**Crystals of three elements: calculated minimum direct gap and volume per atom**

The following table summarizes the minimum direct gap and volume per atom of 10 crystals of three elements, as calculated with VASP 6.6.1 at the PBEsol level. Unlike the other columns, the mean atomic mass is determined by the composition alone and was not calculated.

```
crystal          minimum direct gap (eV)  volume per atom (Å³)  mean atomic mass (u)
Al5GaSb6 (Pm)                       0.81                  29.2                 77.93
HfSnS4 (Pmmn)                       0.81                  23.6                 70.91
ZnSn2O5 (Cmcm)                      1.11                  13.2                 47.85
Li3AgSe2 (R-3m)                     1.43                  16.9                 47.77
YAgS2 (R-3m)                        2.01                  20.3                 65.22
Sr2SeS (R-3m)                       2.62                  28.2                 71.57
HfTiO4 (Pmc2_1)                     3.07                  18.3                 48.39
ScGaO3 (R32)                        3.89                  10.7                 32.54
LiMgH3 (R3c)                        4.18                   9.2                  6.85
ZrSiO4 (Cmc2_1)                     5.02                  23.4                 30.55
```

Crystals with a higher mean atomic mass tend to have a larger volume per atom as well. An exception is found for ZnSn2O5 and ZrSiO4. The mean atomic mass of ZnSn2O5 is higher (47.85 u against 30.55 u), yet its volume per atom is smaller (13.2 Å³ against 23.4 Å³).

The mean volume per atom amounts to 24.0 Å³ for the 3 crystals that contain sulfur and to 17.3 Å³ for the others. Of all entries, Al5GaSb6 shows the largest volume per atom (29.2 Å³) and LiMgH3 the smallest (9.2 Å³).